# Calculated elastic constant C12, elastic constant C11 and density of crystals with the cubic perovskite structure

For this report I calculated the elastic constant C12, elastic constant C11 and density of 9 crystals with the cubic perovskite structure, using LDA in VASP, and the results are gathered in the table below.

| crystal | C12 (GPa) | C11 (GPa) | density (g/cm³) |
|---|---|---|---|
| PbTiO3 | 133.8 | 347 | 8.55 |
| BaVO3 | 133.8 | 360 | 6.79 |
| TiGeO3 | 129.7 | 373 | 5.06 |
| BaFeO3 | 125.3 | 295 | 6.93 |
| CaTiO3 | 106.8 | 401 | 4.07 |
| NaMoO3 | 94.5 | 483 | 4.91 |
| SrSnO3 | 91.5 | 339 | 6.42 |
| SrZrO3 | 78.8 | 372 | 5.45 |
| NaMoC3 | 30.0 | 387 | 3.85 |

The density is highest for PbTiO3, at 8.55 g/cm³, and lowest for NaMoC3, at 3.85 g/cm³. In most cases a higher density goes with a lower elastic constant C11. One exception concerns NaMoO3 and NaMoC3. The density is higher for NaMoO3 (4.91 g/cm³) than for NaMoC3 (3.85 g/cm³), while the elastic constant C11 of NaMoO3, at 483 GPa, is higher than that of NaMoC3, at 387 GPa.